Listed below are the effective electron mass, minimum direct gap, mean nearest-neighbour distance and effective hole mass of 7 crystals that contain zinc, as calculated in SIESTA with PBE+D3.

| crystal | structure | electron mass (mₑ) | minimum direct gap (eV) | mean nearest-neighbour distance (Å) | hole mass (mₑ) |
|---|---|---|---|---|---|
| MgZn2PbTe4 | P-4m2 | 0.3 | 1.6 | 2.74 | 0.695 |
| Zn5Te4Se | R3m | 0.1 | 0.8 | 2.61 | 0.198 |
| ZnCd5Se4S2 | P3m1 | 0.1 | 0.8 | 2.54 | 0.312 |
| Zn4TeSe3 | P-43m | 0.1 | 1.3 | 2.48 | 0.226 |
| ZnGeP2 | Pna2_1 | 0.4 | 1.1 | 2.35 | 0.224 |
| MgZnO2 | R-3m | 0.3 | 2.9 | 2.12 | 1.101 |
| ZnSiN2 | Pna2_1 | 0.3 | 3.9 | 1.82 | 1.181 |

Separating the 3 crystals that contain selenium from the remainder gives mean values of the minimum direct gap of 1.0 eV and 2.4 eV, respectively. As a general tendency, rather than a rule, the crystals with a larger minimum direct gap are also those with a larger effective hole mass. ZnGeP2 departs from this tendency: its minimum direct gap is larger than that of ZnCd5Se4S2 (1.1 eV against 0.8 eV), yet its effective hole mass is smaller (0.224 mₑ against 0.312 mₑ).